# Calculated mean nearest-neighbour distances for crystals of 5 elements

Using SIESTA with PBE+D3(BJ), mean nearest-neighbour distances were calculated for 18 crystals of 5 elements. The table gives the results. The mean atomic mass is not a calculated result. It follows directly from the formula.

| crystal | structure | mean atomic mass (u) | mean nearest-neighbour distance (Å) |
|---|---|---|---|
| Cs2AgBiI4Br2 | I4/mmm | 125.0 | 3.16 |
| Mg2ZnHgTe3Se | Pm | 97.0 | 2.64 |
| Mg4Cd2Te3Se2S | Cm | 74.6 | 2.62 |
| AlGaIn2Sb2As2 | Pmm2 | 90.0 | 2.60 |
| Al2Ga2In4Sb3As5 | Amm2 | 87.0 | 2.58 |
| Al2GaInSb2As2 | Pmm2 | 79.0 | 2.57 |
| Mg2Zn3SnSe3S3 | P31m | 58.0 | 2.45 |
| In2AgAuI2N2 | C2 | 102.0 | 2.33 |
| In4Ag3AuI4N4 | C2 | 96.5 | 2.33 |
| In4AgAu3I4N4 | C2 | 107.6 | 2.32 |
| MgZnCdS2O | Cmc2_1 | 47.0 | 2.23 |
| MgZnCd2S2O2 | Amm2 | 51.3 | 2.14 |
| Mg2Zn2Cd2SO5 | Cm | 43.0 | 2.05 |
| SrSiGePbO6 | Pmmm | 49.2 | 2.02 |
| Zn2Cd2GeSnO8 | Pmm2 | 48.2 | 2.01 |
| BaNaSrClO6 | F-43m | 37.9 | 1.99 |
| MgZnAl3GaO8 | R3m | 26.3 | 1.94 |
| Zn6AlGa2BN8 | P1 | 37.9 | 1.82 |

Of all entries, Cs2AgBiI4Br2 has the largest mean nearest-neighbour distance (3.16 Å) and Zn6AlGa2BN8 the smallest (1.82 Å). A larger mean nearest-neighbour distance tends to come with a higher mean atomic mass in this set. Compare Mg4Cd2Te3Se2S with In4AgAu3I4N4. The mean nearest-neighbour distance of Mg4Cd2Te3Se2S is 2.62 Å, that of In4AgAu3I4N4 2.32 Å, and yet the mean atomic mass of Mg4Cd2Te3Se2S (74.6 u) is lower than that of In4AgAu3I4N4 (107.6 u).

Caution: being calculated does not mean a crystal can be made. Some in this list exist only on paper.